# Table of band gaps for crystals that contain tin

This table holds calculated band gaps for 7 crystals that contain tin. The method was LDA, run in ABINIT. Relaxation of the structures was done first, with PBEsol. Unlike the other columns, the mean atomic mass is fixed by the formula. It was not calculated.

```
crystal    structure  band gap (eV)  mean atomic mass (u)
SiGeSn2         P3m1          0.000                 84.53
Si2Sn         I4/mmm          0.000                 58.29
SnP        rock salt          0.000                 74.84
ZnSnO3           R32          1.133                 46.42
ZrSnPb2O6       Amm2          2.276                 72.03
KBaNbSnO6      F-43m          3.123                 48.40
BaSnB2O6         R-3          3.766                 37.37
```

The mean band gap is 2.575 eV for the 4 crystals that contain oxygen. It is 0.000 eV for the remaining ones. The band gap tends to fall as the mean atomic mass rises. It is mostly smaller where the mean atomic mass is higher. Check ZrSnPb2O6 and Si2Sn for yourself. ZrSnPb2O6 has the higher mean atomic mass (72.03 u, against 58.29 u for Si2Sn), yet its band gap (2.276 eV) is larger than that of Si2Sn (0.000 eV).